Here we have 11 crystals of three elements. Their minimum direct gaps were computed with optB88-vdW, using Quantum ESPRESSO. The geometries come from an earlier relaxation with r2SCAN. The formula alone gives the mean atomic mass, so that column does not depend on the calculations.

| crystal | minimum direct gap (eV) | mean atomic mass (u) |
|---|---|---|
| Zr3HfO8 (I-42m) | 4.3 | 48 |
| Cs2ZrCl6 (Fm-3m) | 3.6 | 63 |
| CdCN2 (R-3m) | 2.3 | 38 |
| Cs2PtCl6 (Fm-3m) | 1.9 | 75 |
| Zn4BeSe5 (I-4) | 1.7 | 67 |
| Zn2CdS3 (Cmc2_1) | 1.6 | 57 |
| CaCu2O2 (I4_1/amd) | 1.6 | 40 |
| Cs2PdCl6 (Fm-3m) | 1.4 | 65 |
| Cs2PbCl6 (Fm-3m) | 1.3 | 76 |
| Ag3SBr (Fmm2) | 1.0 | 87 |
| Zn2CdTe3 (Cmc2_1) | 0.9 | 104 |

On the whole, a crystal with a larger minimum direct gap usually has a lower mean atomic mass. The tendency does not hold for Cs2ZrCl6 and CaCu2O2. The minimum direct gap is 3.6 eV for Cs2ZrCl6 and 1.6 eV for CaCu2O2, while the mean atomic mass is 63 u and 40 u respectively, so the mean atomic mass of Cs2ZrCl6 is higher. Zn2CdS3 and Cs2PtCl6 form one more exception. Although Cs2PtCl6 has the larger minimum direct gap (1.9 eV, compared with 1.6 eV for Zn2CdS3), the mean atomic mass of Cs2PtCl6 is higher, at 75 u against 57 u. At one end of the minimum direct gap range we find Zr3HfO8 with 4.3 eV, and at the other end Zn2CdTe3 with 0.9 eV.